Computed band gap, ionisation energy, mean nearest-neighbour distance and electron affinity across single layers

Below you'll find band gap, ionisation energy, mean nearest-neighbour distance and electron affinity of 13 single layers, as calculated with PBE in VASP 6.6.1.

```
crystal     band gap (eV)  ionisation energy (eV)  mean nearest-neighbour distance (Å)  electron affinity (eV)
LiAlCl4              4.60                     7.6                                 2.35                   3.020
Hg2Br3Cl             2.96                     7.3                                 2.44                   4.338
SrO                  1.98                     3.3                                 2.49                   1.283
Si5GeP6              1.84                     5.8                                 2.29                   3.977
CrGaBr6              1.69                     6.6                                 2.52                   4.899
PtO2                 1.66                     7.0                                 2.05                   5.337
SiPS3                1.52                     5.5                                 2.13                   3.948
HgI2                 1.42                     6.2                                 3.07                   4.796
Mg2SnTeSe6           1.04                     5.6                                 2.61                   4.556
ZrHfSeS5             0.97                     5.7                                 2.38                   4.741
Hf2SnSeS5            0.78                     6.3                                 2.56                   5.497
ZrHfTiS6             0.77                     6.2                                 2.48                   5.473
BiPS3                0.65                     5.9                                 2.35                   5.290
```

The largest band gap in the table belongs to LiAlCl4 at 4.60 eV, and the smallest to BiPS3 at 0.65 eV. Crystals with a larger electron affinity mostly have a smaller band gap, though not in every case. Not every crystal follows the trend. For PtO2 the electron affinity is 5.337 eV, larger than the 4.741 eV of ZrHfSeS5, and still its band gap (1.66 eV) is larger than that of ZrHfSeS5 (0.97 eV). The same thing happens with CrGaBr6 and Mg2SnTeSe6. Although CrGaBr6 has a larger electron affinity (4.899 eV vs. 4.556 eV), its band gap is larger, with 1.69 eV for CrGaBr6 against 1.04 eV for Mg2SnTeSe6.